The table below lists the Drude plasma energy and degree of spin polarisation near the Fermi level of 7 crystals that contain nickel, all calculated with PBE in VASP 6.6.1. Whether all of these crystals can be made was not settled by these calculations. Some of them exist only on paper.

| crystal | structure | Drude plasma energy (eV) | degree of spin polarisation (%) |
|---|---|---|---|
| FeCoNi | I4mm | 6.02 | 74 |
| MnFeNiPt | Pmmm | 5.85 | 52 |
| MnNiPdPt | Pmmm | 5.51 | 13 |
| MnCoNiPt | Pmmm | 5.34 | 11 |
| Ni3Pt | Cu3Au type | 6.42 | 75 |
| FeNi3 | Cu3Au type | 5.87 | 63 |
| MnNi3 | Cu3Au type | 5.15 | 0 |

Sorted by Drude plasma energy, the crystals stood in exactly the same order as when sorted by degree of spin polarisation near the Fermi level, without exception.